### Computed formation energy and mean nearest-neighbour distance of crystals of space group P3m1

All values in the following table come from PBE+D3(BJ) calculations in VASP and give the formation energy and mean nearest-neighbour distance of 13 crystals of space group P3m1.

| crystal | formation energy (eV/atom) | mean nearest-neighbour distance (Å) |
|---|---|---|
| Sc2Bi2AsCl | −0.6451 | 2.889 |
| Mo2SbTe3 | 0.1626 | 2.815 |
| ZrSn3Se6S2 | −0.6633 | 2.673 |
| Mg3Te2Se | −0.9231 | 2.665 |
| Hf3Ta2Te2Se8 | −0.9742 | 2.663 |
| HfSnSe2S2 | −0.9679 | 2.609 |
| Ga4Hg4Se7S | −0.1635 | 2.589 |
| NbW3Se7S | −0.6620 | 2.529 |
| Nb3ReSe4S4 | −0.8201 | 2.498 |
| V2Mo2Se3S5 | −0.8806 | 2.402 |
| Na2Al2Se3S | −0.8694 | 2.380 |
| CdSiN2 | −0.1650 | 1.834 |
| InB3As2N6 | 0.2004 | 1.782 |

We could not find any clear connection between the formation energy and the mean nearest-neighbour distance in these crystals. Ga4Hg4Se7S and CdSiN2 match closely in formation energy (−0.1635 eV/atom versus −0.1650 eV/atom) but are well apart in mean nearest-neighbour distance, where Ga4Hg4Se7S has 2.589 Å and CdSiN2 has 1.834 Å. Splitting the table helps here: the 9 crystals that contain selenium reach a mean formation energy of −0.7693 eV/atom, and the remaining ones −0.1118 eV/atom.